# Calculated density of states near the Fermi level, change in volume per atom, distance to the site's neighbours and substitution energy for iridium-doped crystals

The values in the following table, the density of states near the Fermi level, change in volume per atom, distance to the site's neighbours and substitution energy of 6 iridium-doped crystals, were obtained from r2SCAN+rVV10 calculations in the unnamed plane-wave code.

```json
[
  {"crystal": "Ge2Sb2Te5", "crystal structure": "P-3m1", "defect": "Ir-doped, cell of 36 atoms", "DOS within 0.4 eV of the Fermi level (states/eV per atom)": 0.30, "change in volume (%)": -2.6, "mean distance to neighbours (Å)": 2.7151, "substitution energy (eV)": 0.7},
  {"crystal": "Rh", "crystal structure": "fcc", "defect": "Ir-doped, cell of 27 atoms", "DOS within 0.4 eV of the Fermi level (states/eV per atom)": 1.31, "change in volume (%)": 0.1, "mean distance to neighbours (Å)": 2.6730, "substitution energy (eV)": -0.1},
  {"crystal": "Co", "crystal structure": "hcp", "defect": "Ir-doped, cell of 36 atoms", "DOS within 0.4 eV of the Fermi level (states/eV per atom)": 0.82, "change in volume (%)": 1.4, "mean distance to neighbours (Å)": 2.5117, "substitution energy (eV)": 0.0},
  {"crystal": "PtSe2", "crystal structure": "CdI2 type", "defect": "Ir-doped, cell of 54 atoms", "DOS within 0.4 eV of the Fermi level (states/eV per atom)": 0.16, "change in volume (%)": -1.6, "mean distance to neighbours (Å)": 2.4901, "substitution energy (eV)": 0.0},
  {"crystal": "CoSi2", "crystal structure": "fluorite", "defect": "Ir-doped, cell of 24 atoms", "DOS within 0.4 eV of the Fermi level (states/eV per atom)": 0.33, "change in volume (%)": 2.6, "mean distance to neighbours (Å)": 2.4246, "substitution energy (eV)": -0.1},
  {"crystal": "TiCo2", "crystal structure": "cubic Laves", "defect": "Ir-doped, cell of 24 atoms", "DOS within 0.4 eV of the Fermi level (states/eV per atom)": 1.31, "change in volume (%)": 2.1, "mean distance to neighbours (Å)": 2.4054, "substitution energy (eV)": -0.7}
]
```

The substitution energy and the density of states near the Fermi level largely run against each other: a higher substitution energy usually comes with a lower density of states near the Fermi level. One exception is Ir-doped Ge2Sb2Te5, which has a higher substitution energy than Ir-doped PtSe2 (0.7 eV against 0.0 eV) but a higher density of states near the Fermi level (0.30 states/eV per atom against 0.16 states/eV per atom). The defects are neutral, and their energies refer to atoms exchanged with the pure elements.